We calculated the c-axis phonon-limited hole mobility at 300 K and volume per atom of 10 crystals that contain boron with PBEsol, running the calculations in Quantum ESPRESSO. The table gathers the results. Mobilities combine HSE06 bands (VASP) with GGA electron–phonon couplings (Quantum ESPRESSO).

```json
[
  {"crystal": "AlBN2", "structure": "R3m", "c-axis phonon-limited hole mobility at 300 K (cm²/(V s))": 11.2, "volume per atom (Å³)": 8.19},
  {"crystal": "AlB3N4", "structure": "P-4m2", "c-axis phonon-limited hole mobility at 300 K (cm²/(V s))": 44.8, "volume per atom (Å³)": 6.91},
  {"crystal": "AlBPN", "structure": "P3m1", "c-axis phonon-limited hole mobility at 300 K (cm²/(V s))": 47.0, "volume per atom (Å³)": 11.43},
  {"crystal": "AlBP2", "structure": "R3m", "c-axis phonon-limited hole mobility at 300 K (cm²/(V s))": 86.6, "volume per atom (Å³)": 15.82},
  {"crystal": "B2PN", "structure": "P-4m2", "c-axis phonon-limited hole mobility at 300 K (cm²/(V s))": 190.0, "volume per atom (Å³)": 8.61},
  {"crystal": "AlBAs2", "structure": "R3m", "c-axis phonon-limited hole mobility at 300 K (cm²/(V s))": 196.6, "volume per atom (Å³)": 18.09},
  {"crystal": "BPS4", "structure": "I-4", "c-axis phonon-limited hole mobility at 300 K (cm²/(V s))": 215.8, "volume per atom (Å³)": 18.54},
  {"crystal": "AlB2P3", "structure": "I-4m2", "c-axis phonon-limited hole mobility at 300 K (cm²/(V s))": 539.2, "volume per atom (Å³)": 14.19},
  {"crystal": "B2SbAs", "structure": "R3m", "c-axis phonon-limited hole mobility at 300 K (cm²/(V s))": 1229.3, "volume per atom (Å³)": 15.75},
  {"crystal": "AlB2As3", "structure": "I-4m2", "c-axis phonon-limited hole mobility at 300 K (cm²/(V s))": 1368.5, "volume per atom (Å³)": 16.46}
]
```

Sort the rows by volume per atom and the c-axis phonon-limited hole mobility at 300 K mostly climbs along with it, so a larger volume per atom usually means a higher c-axis phonon-limited hole mobility at 300 K. Not every pair follows this rule. AlBAs2 has a larger volume per atom than B2SbAs (18.09 Å³ against 15.75 Å³), yet its c-axis phonon-limited hole mobility at 300 K is lower: 196.6 cm²/(V s) against 1229.3 cm²/(V s). The 3 crystals that contain arsenic have a mean c-axis phonon-limited hole mobility at 300 K of 931.5 cm²/(V s). For the others the mean is 162.1 cm²/(V s).